# Data set: crystals of space group Cmcm and their formation energy, volume per atom and maximum atomic spin moment

Below are 14 crystals of space group Cmcm. Their formation energy, volume per atom and maximum atomic spin moment were computed at the PBE+U level with VASP 6.6.1. Note on the mass column: it comes from the formula alone, not from the calculations.

| crystal | mean atomic mass (u) | formation energy (eV/atom) | volume per atom (Å³) | max. spin moment of an atom (μB) |
|---|---|---|---|---|
| KCaVO4 | 27.73 | -2.778 | 15.80 | 0.00 |
| SrLaNiO4 | 49.89 | -2.675 | 13.33 | 1.41 |
| VNi2BiO6 | 47.33 | -1.763 | 13.48 | 1.78 |
| ZrTlNiF7 | 48.73 | -3.177 | 15.13 | 1.86 |
| Sr3CoMo2O9 | 43.85 | -2.501 | 13.35 | 2.70 |
| CsMnTlO3 | 73.37 | -1.524 | 20.41 | 2.99 |
| CsKCoF5 | 40.74 | -2.633 | 19.90 | 3.20 |
| V2FeO5 | 29.72 | -2.248 | 11.84 | 3.72 |
| VFe2O5 | 30.33 | -1.955 | 11.68 | 4.29 |
| MnAg2OF4 | 45.33 | -1.716 | 16.26 | 4.53 |
| LiMn2F5 | 26.48 | -2.994 | 14.19 | 4.68 |
| EuAlRe2C | 112.67 | -0.046 | 16.96 | 6.64 |
| RbGd2Au3Te5 | 148.08 | -1.059 | 34.14 | 6.89 |
| GdCo5As2P | 70.30 | -0.529 | 13.87 | 6.92 |

The highest formation energy in the table belongs to EuAlRe2C, at -0.046 eV/atom. The lowest belongs to ZrTlNiF7, at -3.177 eV/atom. The formation energy and the mean atomic mass go roughly hand in hand here. A higher formation energy generally comes with a higher mean atomic mass. An example against the trend is V2FeO5 compared with ZrTlNiF7. With -2.248 eV/atom against -3.177 eV/atom, V2FeO5 has the higher formation energy. Its mean atomic mass, however, is lower: 29.72 u against 48.73 u. Some crystals here contain fluorine, namely 4 of them. Their formation energy averages -2.630 eV/atom. The rest average -1.708 eV/atom.